Listed below are 14 crystals that contain oxygen together with their minimum direct gap, density and effective electron mass. Each value comes from a calculation with r2SCAN in the unnamed plane-wave code.

```
crystal        structure  minimum direct gap (eV)  density (g/cm³)  electron mass (mₑ)
InGaZnO4             R3m                      1.8            6.395               0.224
NaLaSn2O6          Fm-3m                      2.5            6.296               0.243
ScInCdO4             R3m                      1.7            5.810               0.276
GaInAg2O4           C2/m                      1.3            7.230               0.318
KBiO2               R-3m                      2.1            6.675               0.367
ScInO3              R-3c                      2.6            5.601               0.369
MgAs2O6             C2/m                      3.5            4.047               0.446
Sr6Li2SbAsO12        R-3                      4.1            5.169               0.451
SiPb6O8            F-43m                      2.8            7.706               0.459
HfTiGe2O8           Immm                      2.0            6.628               0.559
ZrSi2O6             C222                      5.8            2.636               0.596
TaInO4              Cmmm                      3.0            8.059               0.724
LaLuGa2O6          I-42m                      4.4            8.141               0.842
Sr3V2O8             R-3m                      4.3            4.478               2.191
```

At the upper end of the effective electron mass values is Sr3V2O8, with 2.191 mₑ. At the lower end is InGaZnO4, with 0.224 mₑ. In most cases, a larger effective electron mass goes together with a larger minimum direct gap. Compare HfTiGe2O8 and ScInO3: the effective electron mass is larger for HfTiGe2O8 (0.559 mₑ as opposed to 0.369 mₑ), yet the minimum direct gap of HfTiGe2O8 is smaller, at 2.0 eV against 2.6 eV.